The table below lists the distance to the site's neighbours, change in volume per atom and density of states near the Fermi level of 11 point defects in crystals that contain germanium, all calculated with optB88-vdW in CP2K 2026.2.

| crystal | crystal structure | defect | mean distance to neighbours (Å) | change in volume (%) | DOS within 0.4 eV of the Fermi level (states/eV per atom) |
|---|---|---|---|---|---|
| BaPtGe | P2_13 | 25% K | 3.8482 | −0.59 | 0.43 |
| BaMg2Ge2 | I4/mmm | Pb-doped, cell of 25 atoms | 3.0311 | 2.44 | 0.41 |
| GeSn | P3m1 | Sb-doped, cell of 24 atoms | 2.8115 | 2.54 | 0.19 |
| Si2GeSn | P3m1 | Sb-doped, cell of 32 atoms | 2.7184 | 0.43 | 0.13 |
| BaAg2Ge2 | I4/mmm | 25% Ga | 2.7132 | 0.02 | 0.40 |
| Ni4Pt3SiGe3 | P3m1 | 11.1% Sb | 2.6789 | 1.58 | 0.41 |
| SiGeSn2 | Pmm2 | 25% As, +0.5% biaxial strain in the (001) plane | 2.6604 | −1.43 | 0.32 |
| Ge | I4_1/amd | 6.25% As, +0.5% biaxial strain in the (001) plane | 2.5616 | 1.30 | 0.16 |
| Ge3Sn | P6_3mc | 25% Al | 2.5473 | −2.67 | 0.18 |
| GeSn6C5 | P3m1 | 16.7% Ga | 2.1083 | −3.52 | 0.11 |
| Si9GeC2 | Cm | Al-doped, cell of 24 atoms | 1.9757 | 0.41 | 0.12 |

Crystals with a higher density of states near the Fermi level mostly also have a larger distance to the site's neighbours. This does not hold for Ni4Pt3SiGe3 with 11.1% Sb and Sb-doped GeSn, though: the density of states near the Fermi level of Ni4Pt3SiGe3 with 11.1% Sb is higher (0.41 states/eV per atom compared with 0.19 states/eV per atom), yet its distance to the site's neighbours is smaller than that of Sb-doped GeSn (2.6789 Å compared with 2.8115 Å). Likewise, for SiGeSn2 with 25% As and Sb-doped Si2GeSn the density of states near the Fermi level is higher for SiGeSn2 with 25% As (0.32 states/eV per atom against 0.13 states/eV per atom), but the distance to the site's neighbours does not go along with it: 2.6604 Å for SiGeSn2 with 25% As is smaller than 2.7184 Å for Sb-doped Si2GeSn. The highest density of states near the Fermi level we found belongs to BaPtGe with 25% K, at 0.43 states/eV per atom. The lowest belongs to GeSn6C5 with 16.7% Ga, at 0.11 states/eV per atom.